Status of the formation energy, minimum optical phonon frequency and maximum zone-centre phonon frequency without LO shift calculations for crystals that contain silicon

So far I have finished 8 crystals that contain silicon. The table shows their formation energy, minimum optical phonon frequency and maximum zone-centre phonon frequency without LO shift, all calculated with PBEsol in VASP.

| crystal | formation energy (eV/atom) | min. optical phonon at Γ (cm⁻¹) | max. phonon at Γ, no LO shift (cm⁻¹) |
|---|---|---|---|
| CuSiSb2 (P4/mmm) | 0.38 | 28.1 | 151 |
| TaSiGe (P4/nmm) | -0.38 | 122.1 | 445 |
| FePdSi4 (R-3m) | -0.39 | 111.4 | 400 |
| SrHfRu4Si4 (C2/m) | -0.67 | 52.4 | 430 |
| ZrTaSi (Ima2) | -0.69 | 107.2 | 399 |
| LuPd2Si2 (I4/mmm) | -0.94 | 101.1 | 486 |
| HfSi2GeO8 (I-4m2) | -2.61 | -68.7 | 1067 |
| TiSiO4 (I-4m2) | -2.92 | 247.2 | 798 |

Among these results, TiSiO4 has the lowest formation energy (-2.92 eV/atom) and CuSiSb2 the highest formation energy (0.38 eV/atom). On the whole, a lower maximum zone-centre phonon frequency without LO shift is mostly found in the crystals whose formation energy is higher. The trend fails for TaSiGe and ZrTaSi. TaSiGe leads in formation energy, -0.38 eV/atom to -0.69 eV/atom, and yet its maximum zone-centre phonon frequency without LO shift of 445 cm⁻¹ is higher than the 399 cm⁻¹ of ZrTaSi. In the table of phonon frequencies, I list imaginary frequencies as negative numbers. A negative entry therefore means that the structure is not stable in this form.